## Crystals of space group I-4m2 that contain sulfur and their calculated minimum direct gap, formation energy and lattice parameter a

The following table gives the calculated minimum direct gap, formation energy and lattice parameter a for each of 6 crystals of space group I-4m2 that contain sulfur. All values were obtained with LDA in Quantum ESPRESSO.

\begin{tabular}{lrrr}
\hline
crystal & minimum direct gap (eV) & formation energy (eV/atom) & a (Å) \\
\hline
Cd4PbSeS4 & 0.96 & -0.5566 & 4.16 \\
Cd4SnSeS4 & 0.76 & -0.5243 & 4.15 \\
ZnCd6S7 & 0.98 & -0.6966 & 4.02 \\
Cd4HgSeS4 & 0.43 & -0.5556 & 4.12 \\
MgCd4SeS4 & 1.06 & -0.8113 & 4.09 \\
Sc2SeS2 & 0.37 & -1.7123 & 3.77 \\
\hline
\end{tabular}

In most cases, the crystals whose lattice parameter a is larger are also those whose formation energy is higher. One exception is Cd4PbSeS4. Its lattice parameter a of 4.16 Å exceeds the 4.15 Å of Cd4SnSeS4, while its formation energy, at -0.5566 eV/atom, is lower than that of Cd4SnSeS4, at -0.5243 eV/atom. Among these crystals, Cd4PbSeS4 has the largest lattice parameter a and Sc2SeS2 the smallest.